Crystals of space group P4/nmm: Young's modulus, elastic constant C33 and lattice parameter c

Here are calculated values for 7 crystals of space group P4/nmm, covering Young's modulus, elastic constant C33 and lattice parameter c, obtained with AM05 using SIESTA 5.4.2. The mean atomic mass given in the table is derived from the formula alone.

| crystal | Young's modulus (GPa) | C33 (GPa) | c (Å) | mean atomic mass (u) |
|---|---|---|---|---|
| PbClF | 56 | 71.8 | 7.22 | 87 |
| NaMgBi | 33 | 42.5 | 7.84 | 85 |
| MoSiAs | 233 | 300.5 | 7.69 | 66 |
| BaClF | 54 | 66.1 | 7.24 | 64 |
| SnClF | 54 | 61.7 | 7.23 | 58 |
| NaMgSb | 40 | 51.2 | 7.67 | 56 |
| CaClF | 72 | 69.5 | 6.80 | 32 |

There is a general tendency for the Young's modulus to be higher where the elastic constant C33 is higher, with some exceptions. One pair that goes against the trend is PbClF and CaClF. The elastic constant C33 is 71.8 GPa for PbClF and 69.5 GPa for CaClF, while the Young's modulus is 56 GPa and 72 GPa, so the Young's modulus of PbClF is lower despite its higher elastic constant C33. Looking at the Young's modulus, the extremes are MoSiAs at 233 GPa and NaMgBi at 33 GPa.